### Calculated electron affinity, ionisation energy and band gap for single layers

The table below lists the electron affinity, ionisation energy and band gap of 14 single layers, all calculated with r2SCAN in GPAW. The geometries came from an earlier relaxation with PBEsol.

```
crystal,electron affinity (eV),ionisation energy (eV),band gap (eV)
MgTiO3,1.4,5.45,4.017
AlGaP2S6,3.6,5.26,1.704
SnI2,3.6,5.96,2.341
GeBi2Te4,4.1,5.31,1.261
WMo2S6,4.2,6.06,1.836
BaSb2Te4,4.4,5.48,1.090
CrBr3,4.6,6.85,2.289
PtS2,4.6,6.64,2.028
Sc2Se3,4.9,6.62,1.699
ZrHfSe4,5.1,5.81,0.711
Zr2Hf2Se3S5,5.2,6.16,0.919
ZrTiSe2S2,5.5,5.72,0.199
MoO2,5.8,6.94,1.101
HfSnS4,6.2,6.87,0.670
```

Of the crystals in the table, HfSnS4 had the largest electron affinity, at 6.2 eV, and MgTiO3 the smallest electron affinity, at 1.4 eV. Across the table, the electron affinity was generally smaller for crystals whose band gap was larger. The tendency did not hold for CrBr3 and GeBi2Te4. Although the band gap of CrBr3 was larger (2.289 eV, compared with 1.261 eV), its electron affinity came out larger (4.6 eV, compared with 4.1 eV). We compared the 3 crystals that contain hafnium with the rest: their mean electron affinity was 5.5 eV, compared with 4.2 eV for the others.